### Table of density, transverse speed of sound and mean nearest-neighbour distance for crystals with the zinc-blende structure

Listed here are 6 crystals with the zinc-blende structure together with their density, transverse speed of sound and mean nearest-neighbour distance, which were obtained from SCAN calculations in VASP. No calculation is involved in the mean atomic mass, which follows from the composition given by the formula.

```
crystal	density (g/cm³)	transverse speed of sound (km/s)	mean nearest-neighbour distance (Å)	mean atomic mass (u)
ZnO	5.730	3.094	1.9711	40.69
InAs	5.582	2.161	2.6366	94.87
GaSb	5.521	1.911	2.6545	95.74
GaAs	5.282	2.696	2.4535	72.32
SiSn	4.472	3.068	2.6063	73.40
AlAs	3.710	3.510	2.4560	50.95
```

Moving to entries with a higher mean atomic mass, one usually finds that the transverse speed of sound is lower. This does not hold for SiSn compared with GaAs. With a higher mean atomic mass, 73.40 u versus 72.32 u, SiSn nonetheless has a higher transverse speed of sound, 3.068 km/s versus 2.696 km/s. With 3.510 km/s, AlAs shows the highest transverse speed of sound in the table, while the lowest transverse speed of sound, 1.911 km/s, belongs to GaSb.